# Results for the mean nearest-neighbour distance, density and formation energy of crystals that contain carbon

The table lists the mean nearest-neighbour distance, density and formation energy of 15 crystals that contain carbon, calculated with MACE-MPA-0 in MACE 0.3.16. The mean atomic mass was not a result of the calculations but followed from the chemical formula.

```
crystal,structure,mean nearest-neighbour distance (Å),mean atomic mass (u),density (g/cm³),formation energy (eV/atom)
GeC,Cm,1.818,42,5.670,0.6706
TiW2Si2C5,R3m,1.952,53,7.397,0.0507
Ga2CO,P-6m2,2.067,42,5.646,-0.3170
Nb3CN2,Amm2,2.096,53,7.462,-0.6559
GeSn2C2,R3m,2.118,67,6.517,0.6884
Ti3Mo3CN5,P3m1,2.121,43,7.125,-0.9311
Ti2CN,Pmm2,2.127,30,5.144,-1.3677
Ta5CrC6,Cmmm,2.180,86,13.153,-0.5227
Hf3W2MoC3N3,P31m,2.198,90,13.237,-0.5525
Ta2NbMoC4,C2/m,2.204,75,11.154,-0.4388
Sn3Pb2C5,C2,2.206,83,8.070,1.0177
ZrNbCN,P4mm,2.243,53,7.306,-1.0432
TiAlWC,R3m,2.267,68,8.178,-0.4250
Hf2CN,Pmmn,2.267,96,13.242,-1.4893
ZrHf5C3N3,Cm,2.282,88,12.040,-1.3339
```

The density tended to rise with the mean atomic mass. One deviation concerned GeSn2C2 and TiW2Si2C5. Although GeSn2C2 had the higher mean atomic mass, with 67 u against 53 u, its density (6.517 g/cm³) was lower than that of TiW2Si2C5 (7.397 g/cm³). Although its atoms were heavier, GeSn2C2 was the less dense of the two, because they took up more room (17.0 Å³ per atom against 11.9 Å³ for TiW2Si2C5). Since density is the mean atomic mass divided by the volume per atom, this accounted for the difference. Of the crystals listed, Hf2CN had the highest density (13.242 g/cm³) and Ti2CN the lowest (5.144 g/cm³). Averaged over the 3 crystals that contain hafnium, the density was 12.840 g/cm³. The remaining crystals averaged 7.735 g/cm³.